For 7 crystals of space group P4/nmm, the lattice parameter c and magnetocrystalline anisotropy energy were calculated with PBEsol using VASP and are given below.

| crystal | c (Å) | magnetic anisotropy, positive for an easy axis (meV/atom) |
|---|---|---|
| LaMnGe | 7.41 | 0.214 |
| KMnSb | 8.18 | 0.152 |
| RbMnSb | 8.56 | 0.160 |
| CsMnSb | 9.09 | 0.165 |
| RbMnP | 11.19 | 0.057 |
| ZnFe2Co4Si | 11.24 | 0.016 |
| Mn2AlCo4Ge | 11.29 | 0.003 |

The magnetocrystalline anisotropy energy ranges from 0.003 meV/atom for Mn2AlCo4Ge to 0.214 meV/atom for LaMnGe. As a rule, crystals whose magnetocrystalline anisotropy energy is higher have a smaller lattice parameter c. The tendency is not followed by CsMnSb and KMnSb. Although the magnetocrystalline anisotropy energy of CsMnSb is higher (0.165 meV/atom against 0.152 meV/atom), its lattice parameter c is larger than that of KMnSb (9.09 Å against 8.18 Å). In the series KMnSb 0.152 meV/atom, RbMnSb 0.160 meV/atom, CsMnSb 0.165 meV/atom, one element is replaced by the next one down its group, and the magnetocrystalline anisotropy energy rises at each step. Crystals that contain antimony, 3 in number, average 0.159 meV/atom in magnetocrystalline anisotropy energy, while the remaining crystals average 0.072 meV/atom.